## Results for films that contain oxygen: calculated minimum direct gap, ionisation energy and electron affinity

Calculations with PBE+D4 in VASP provided the minimum direct gap, ionisation energy and electron affinity of 13 films that contain oxygen, which are presented in the following table. All structures were first relaxed using PBEsol, and the present calculations were performed on these relaxed structures.

```
crystal         crystal structure    film  minimum direct gap (eV)  ionisation energy (eV)  electron affinity (eV)
Bi2O3(010)                 P2_1/c   4.0 Å                    3.132                     5.3                   2.166
CaSO4(110)                  F-43m   6.0 Å                    5.133                     7.4                   2.311
Al2O3(100)                   C2/m  11.5 Å                    4.557                     6.9                   2.490
Na2LiN3O6(010)               Imm2  10.3 Å                    2.493                     5.2                   2.788
Si2N2O(110)                Cmc2_1  14.1 Å                    3.922                     6.7                   2.962
Bi2SeO2(101)               I4/mmm  11.1 Å                    1.499                     4.5                   3.172
MgZnO2(110)                P4/mmm   6.4 Å                    2.651                     4.4                   3.233
Bi2TeO2(101)               I4/mmm  11.4 Å                    0.746                     3.9                   3.267
CO2(001)                 P4_12_12   7.0 Å                    5.544                     9.1                   3.736
Ga2O3(0001)                  R-3c  13.4 Å                    2.844                     6.9                   4.053
GaInO3(0001)                  R-3   9.4 Å                    1.936                     6.3                   4.413
SiO2(0001)                 P3_221   5.5 Å                    3.642                     8.2                   4.708
Au2O3(010)                   Fdd2   9.6 Å                    0.275                     6.5                   6.258
```

The data suggest a general tendency: where the ionisation energy is higher, the minimum direct gap is usually larger too. One departure from the trend concerns Au2O3(010) and MgZnO2(110). With 6.5 eV against 4.4 eV, Au2O3(010) has the higher ionisation energy, but its minimum direct gap (0.275 eV) is smaller than that of MgZnO2(110) (2.651 eV). With a minimum direct gap of 5.544 eV, CO2(001) stands at the top of the set. Au2O3(010) stands at the bottom, with 0.275 eV.